Tabulated density of states near the Fermi level, distance to the site's neighbours and change in volume per atom for boron-doped crystals

Collected below are the density of states near the Fermi level, distance to the site's neighbours and change in volume per atom of 10 boron-doped crystals, obtained from PBE calculations carried out with the unnamed plane-wave code.

```
crystal     crystal structure                                                               defect  DOS within 0.4 eV of the Fermi level (states/eV per atom)  mean distance to neighbours (Å)  change in volume (%)
Ge15Sn                     Cm                                            B-doped, cell of 32 atoms                                                      0.101                             2.17                 -3.47
Si9Sn5                    R3m                                            B-doped, cell of 42 atoms                                                      0.095                             2.24                 -2.09
Nb4PC2S                 P-6m2  B-doped, +2.4% biaxial strain in the (0001) plane, cell of 32 atoms                                                      0.385                             2.29                  0.25
LaNiC2                   Amm2                                            B-doped, cell of 32 atoms                                                      0.425                             1.46                  0.44
Si2GeSnC2                P3m1                                            B-doped, cell of 36 atoms                                                      0.068                             1.96                  0.47
Si2GeC                 P6_3mc                                            B-doped, cell of 32 atoms                                                      0.154                             2.06                  0.64
Si3GeSn2C4               P3m1                                            B-doped, cell of 40 atoms                                                      0.066                             2.11                  0.65
Zr4HfC2N3                 R3m                                            B-doped, cell of 30 atoms                                                      0.264                             2.34                  0.76
Ti3WC2                   Ima2                                            B-doped, cell of 24 atoms                                                      0.679                             2.17                  0.97
HfN                 rock salt                                            B-doped, cell of 32 atoms                                                      0.299                             2.28                  1.15
```

The distance to the site's neighbours ranges from 1.46 Å for B-doped LaNiC2 to 2.34 Å for B-doped Zr4HfC2N3. The distance to the site's neighbours gives little indication of the density of states near the Fermi level here.